For 9 point defects in crystals that contain barium we compute the substitution energy, distance to the site's neighbours, density of states near the Fermi level and change in volume per atom with PBEsol in the unnamed code. The table gives the values.

```
crystal	crystal structure	defect	substitution energy (eV)	mean distance to neighbours (Å)	DOS within 0.4 eV of the Fermi level (states/eV per atom)	change in volume (%)
Ba4LaRu3O12	C2/m	Mn-doped, cell of 40 atoms	-2.1	1.9271	0.38	-0.261
BaRuO3	P6_3/mmc	Sb-doped, cell of 40 atoms	-0.5	2.0007	0.54	1.998
BaBiO3	R-3	Sn-doped, cell of 30 atoms	-1.8	2.0851	0.12	-2.287
Ba2Mn3As2O2	I-4m2	Te-doped, cell of 36 atoms	0.5	2.6307	0.42	1.474
Ba2MgInGe2	Pmm2	Cd-doped, cell of 24 atoms	-0.1	2.6395	0.48	-0.193
BaNb4O6	P4/mmm	Sr-doped, cell of 44 atoms	0.3	2.8658	0.27	-0.515
Ba2Nb5O9	P4/mmm	Ca-doped, cell of 32 atoms	0.9	2.8828	0.20	-0.942
BaMg2Ge2	I4/mmm	Pb-doped, cell of 25 atoms	0.8	2.9343	0.41	1.794
Ba5Ga5Sn	P-6m2	Al-doped, cell of 44 atoms	1.8	3.4599	0.49	-0.023
```

Al-doped Ba5Ga5Sn has the highest substitution energy in the table (1.8 eV), and Mn-doped Ba4LaRu3O12 has the lowest substitution energy (-2.1 eV). In most cases a higher substitution energy comes with a larger distance to the site's neighbours. A case that does not fit is the comparison of Sb-doped BaRuO3 (substitution energy -0.5 eV, distance to the site's neighbours 2.0007 Å) with Sn-doped BaBiO3 (substitution energy -1.8 eV, distance to the site's neighbours 2.0851 Å), where the higher substitution energy is accompanied by a smaller distance to the site's neighbours. The 6 crystals that contain oxygen have a mean substitution energy of -0.5 eV, and the others have one of 0.8 eV.

The protocol considers neutral defects only and references their energies to the pure elements for the exchanged atoms.